Using LDA in SIESTA, I worked out the Fermi velocity, Young's modulus and Debye temperature for 13 crystals that contain silicon, and these calculated values make up the table below.

| crystal | structure | mean Fermi velocity (×10⁵ m/s) | Young's modulus (GPa) | elastic Debye temperature (K) |
|---|---|---|---|---|
| NbNiSi | half-Heusler | 3.18 | 219.90 | 475.93 |
| TaNiSi | half-Heusler | 3.86 | 228.99 | 397.16 |
| TaSiC2 | R3m | 3.86 | 250.79 | 500.90 |
| MnSi | CsCl type | 4.25 | 310.47 | 647.67 |
| CaSiGe | R3m | 4.32 | 115.62 | 432.50 |
| TiWSi2 | P-6m2 | 4.67 | 232.20 | 448.64 |
| HfTaSi2 | P4/mmm | 4.78 | 167.58 | 324.48 |
| TaNbSi2 | P4/mmm | 5.54 | 182.40 | 376.57 |
| NiSi2 | fluorite | 6.77 | 150.80 | 476.17 |
| CoSi2 | I4/mmm | 6.87 | 223.02 | 577.55 |
| IrSi2 | fluorite | 8.28 | 70.94 | 225.41 |
| Zn2Si | antifluorite | 10.64 | 67.36 | 280.53 |
| SiSn | rock salt | 13.19 | 70.18 | 258.78 |

Looking at the Fermi velocity, the two ends of the range are SiSn at 13.19 ×10⁵ m/s and NbNiSi at 3.18 ×10⁵ m/s. Crystals whose Fermi velocity is higher mostly turn out to have a lower Young's modulus.

One exception concerns CoSi2 and CaSiGe. The Fermi velocity is higher for CoSi2 (6.87 ×10⁵ m/s) than for CaSiGe (4.32 ×10⁵ m/s), while the Young's modulus of CoSi2, at 223.02 GPa, is higher than that of CaSiGe, at 115.62 GPa. Another case that does not fit is MnSi against NbNiSi. Although MnSi has the higher Fermi velocity, at 4.25 ×10⁵ m/s rather than 3.18 ×10⁵ m/s, its Young's modulus of 310.47 GPa is higher than the 219.90 GPa calculated for NbNiSi. Although the Fermi velocity of MnSi (4.25 ×10⁵ m/s) is very close to that of CaSiGe (4.32 ×10⁵ m/s), the Young's modulus is quite different: 310.47 GPa against 115.62 GPa.